The table below holds calculated values of mean nearest-neighbour distance, elastic constant C13 and formation energy for 14 crystals of space group P3m1 that contain selenium. All of them come from PET-OMAD-S runs in UPET 0.3.1.

```
crystal      mean nearest-neighbour distance (Å)  C13 (GPa)  formation energy (eV/atom)
Mg3Te2Se                                    2.67      25.64                      -0.937
Mg3ZnHg2Se6                                 2.56      36.40                      -0.769
ZnCdSeS                                     2.44      41.15                      -0.657
ZnCd2SeS2                                   2.44      42.10                      -0.631
Zn2CdSe3                                    2.47      37.00                      -0.617
BeCd2Se3                                    2.43      40.69                      -0.547
ZnCd2TeSe2                                  2.57      33.56                      -0.519
Zn2CdHgSe4                                  2.51      39.00                      -0.499
Cd8Te3Se4S                                  2.66      32.97                      -0.481
Zn3Te2Se                                    2.53      30.79                      -0.471
SnPbSeS                                     2.90      20.24                      -0.438
ZnHgSe2                                     2.50      38.40                      -0.407
BeCd2Te2Se                                  2.57      34.50                      -0.304
CuBSe2                                      2.11      58.05                       0.070
```

The formation energy and the elastic constant C13 show no clear relation in this table. CuBSe2 has the highest formation energy in the table, 0.070 eV/atom, and Mg3Te2Se the lowest, -0.937 eV/atom.